Using PySCF with HSE06, the minimum direct gaps were calculated for 14 crystals that contain titanium. The table shows the results. Before these calculations, the structures had been relaxed with another method, r2SCAN. One column is not a calculated result: the mean atomic mass, which is fixed by the formula.

| crystal | minimum direct gap (eV) | mean atomic mass (u) |
|---|---|---|
| BaTiTe3 (P3m1) | 0.879 | 113.6 |
| TiC (zinc blende) | 1.182 | 29.9 |
| BaTiSe3 (P3m1) | 1.288 | 84.4 |
| TiPN3 (Amm2) | 1.570 | 24.2 |
| BaTiS3 (P3m1) | 1.615 | 56.3 |
| TiSnO3 (cubic perovskite) | 2.054 | 42.9 |
| TiSiO4 (Cmmm) | 2.492 | 23.3 |
| BaTiO3 (cubic perovskite) | 3.138 | 46.6 |
| TiGeO3 (cubic perovskite) | 3.178 | 33.7 |
| TiO2 (rutile) | 3.184 | 26.6 |
| BaTiO3 (P3m1) | 3.414 | 46.6 |
| SrTiO3 (cubic perovskite) | 3.554 | 36.7 |
| CaTiO3 (cubic perovskite) | 3.828 | 27.2 |
| BaTiO3 (R3m) | 4.041 | 46.6 |

The minimum direct gap ranges from 0.879 eV for BaTiTe3 to 4.041 eV for BaTiO3 (R3m). For these crystals, the minimum direct gap does not follow the mean atomic mass in any clear way. For the 9 crystals that contain oxygen, the minimum direct gap averages 3.209 eV. The other crystals average 1.307 eV.